This table covers 16 films with (110) faces. Their surface energy and mean nearest-neighbour distance were calculated with PET-OMAD-S using UPET.

| crystal | crystal structure | film | surface energy (J/m²) | mean nearest-neighbour distance (Å) |
|---|---|---|---|---|
| CsCl(110) | CsCl type | 11.2 Å | 0.158 | 3.467 |
| LiBi(110) | P4/mmm | 14.2 Å | 0.455 | 3.065 |
| BaCl2(110) | fluorite | 10.3 Å | 0.255 | 3.042 |
| CdTe(110) | zinc blende | 7.0 Å | 0.277 | 2.771 |
| Mg2Si(110) | antifluorite | 6.7 Å | 0.913 | 2.705 |
| AlSb(110) | zinc blende | 17.6 Å | 0.607 | 2.655 |
| GaSb(110) | zinc blende | 17.3 Å | 0.521 | 2.638 |
| ZrHfSi2(110) | P4/mmm | 10.6 Å | 1.210 | 2.625 |
| MgHgS2(110) | P4/mmm | 8.1 Å | 0.332 | 2.617 |
| Mo(110) | bcc | 4.5 Å | 2.879 | 2.560 |
| LiZnP(110) | half-Heusler | 14.2 Å | 0.709 | 2.422 |
| AgGaS2(110) | I-42d | 5.9 Å | 0.416 | 2.279 |
| Sc2GaN3(110) | I4/mmm | 8.8 Å | 1.094 | 2.125 |
| TiTaVC3(110) | I4mm | 4.3 Å | 1.779 | 2.032 |
| TiN(110) | rock salt | 9.0 Å | 3.017 | 2.030 |
| SnSiO4(110) | I4_1/amd | 4.6 Å | 1.162 | 1.738 |

The surface energy and the mean nearest-neighbour distance mostly move in opposite directions in this table. Mg2Si(110) runs against this tendency: its surface energy of 0.913 J/m² is higher than that of AgGaS2(110) (0.416 J/m²), yet its mean nearest-neighbour distance, 2.705 Å, is larger than the 2.279 Å of AgGaS2(110). Also at odds with the tendency is AlSb(110) relative to MgHgS2(110). Its surface energy (0.607 J/m²) is higher than that of MgHgS2(110) (0.332 J/m²), and still its mean nearest-neighbour distance (2.655 Å) is larger than the value for MgHgS2(110) (2.617 Å). In this set the surface energy is highest for TiN(110) (3.017 J/m²) and lowest for CsCl(110) (0.158 J/m²).